Net spin moment per atom, density and volume per atom of crystals of space group Imm2

PBEsol calculations in the unnamed code give the net spin moment per atom, density and volume per atom of the 8 crystals of space group Imm2 listed here. Unlike the other columns, the mean atomic mass comes from the formula alone.

| crystal | net moment per atom (μB) | mean atomic mass (u) | density (g/cm³) | volume per atom (Å³) |
|---|---|---|---|---|
| Al2Co3GeO8 | 0.108 | 30.8 | 5.343 | 9.576 |
| FeCoNi | 1.579 | 57.8 | 8.998 | 10.671 |
| SrHfFe2O6 | 0.596 | 47.4 | 7.352 | 10.701 |
| Ta2NbVO8 | 0.246 | 52.8 | 7.760 | 11.302 |
| YHfCo11 | 1.116 | 70.4 | 9.549 | 12.249 |
| LaTbFe2Co2 | 1.798 | 87.9 | 9.674 | 15.087 |
| EuAlPtGe2 | 1.353 | 103.9 | 8.905 | 19.367 |
| LaCeZn4 | 0.059 | 90.1 | 7.306 | 20.475 |

The net spin moment per atom is largest for LaTbFe2Co2 and smallest for LaCeZn4, at 1.798 μB and 0.059 μB. In most cases, the crystals with the higher density also have the larger net spin moment per atom. Ta2NbVO8 and SrHfFe2O6 run against this: Ta2NbVO8 has the higher density (7.760 g/cm³ against 7.352 g/cm³), yet its net spin moment per atom is smaller (0.246 μB against 0.596 μB). Averaged over the 3 crystals that contain oxygen, the net spin moment per atom is 0.317 μB, against 1.181 μB for the others.